# Computed values for point defects in crystals that contain lithium: change in volume per atom, distance to the site's neighbours and density of states near the Fermi level

The table lists the change in volume per atom, distance to the site's neighbours and density of states near the Fermi level of 18 point defects in crystals that contain lithium. All values were calculated with PBEsol in the unnamed code.

| crystal | crystal structure | defect | change in volume (%) | mean distance to neighbours (Å) | DOS within 0.4 eV of the Fermi level (states/eV per atom) |
|---|---|---|---|---|---|
| Li7Mg | P-6m2 | Zn-doped, cell of 48 atoms | -2.096 | 2.92 | 0.446 |
| LiCdPt6 | P4/mmm | Ni-doped, cell of 32 atoms | -1.534 | 2.73 | 0.800 |
| CaLiSn | P-6m2 | Ni-doped, cell of 36 atoms | -1.190 | 2.66 | 0.501 |
| LiIn3 | Cu3Au type | Ga-doped, cell of 32 atoms | -1.122 | 3.11 | 0.355 |
| Li5TiAs2N | P4/mmm | V-doped, cell of 36 atoms | -1.044 | 1.93 | 0.193 |
| LiMg7 | P-6m2 | Cd-doped, +0.5% biaxial strain in the (0001) plane, cell of 24 atoms | -0.538 | 3.14 | 0.376 |
| LiCo2 | P6_3/mmc | 4.17% Ni | -0.018 | 2.36 | 1.012 |
| Ac4LiHgGe2 | R-3m | Mg-doped, cell of 32 atoms | -0.012 | 3.39 | 0.835 |
| LiAlSi | P4/nmm | 6.25% Cd | 0.559 | 2.86 | 0.194 |
| LiHg3 | P6_3/mmc | 16.7% Mg, +1.2% biaxial strain in the (0001) plane | 0.703 | 3.09 | 0.283 |
| Li4Ag2PbBi | R3m | Al-doped, cell of 32 atoms | 0.744 | 2.86 | 0.178 |
| LiInO | P4/mmm | N-doped, cell of 24 atoms | 0.929 | 2.17 | 0.216 |
| LiPd2Sn | Heusler | Au-doped, cell of 32 atoms | 1.174 | 2.76 | 0.409 |
| LiZn3CdPt3 | P-4m2 | Au-doped, cell of 32 atoms | 1.375 | 2.76 | 0.339 |
| LiMg6MnO8 | P4/mmm | H-doped, cell of 32 atoms | 1.429 | 2.19 | 0.081 |
| LiCo2O4 | Imma | Na-doped, cell of 28 atoms | 2.436 | 2.14 | 0.591 |
| LiFeP | P4/nmm | Pt-doped, cell of 24 atoms | 2.469 | 2.34 | 0.403 |
| LiOsO3 | R-3c | In-doped, cell of 40 atoms | 2.514 | 2.04 | 0.528 |

A clear link between density of states near the Fermi level and change in volume per atom is not seen here. The density of states near the Fermi level ranges from 0.081 states/eV per atom for H-doped LiMg6MnO8 to 1.012 states/eV per atom for LiCo2 with 4.17% Ni.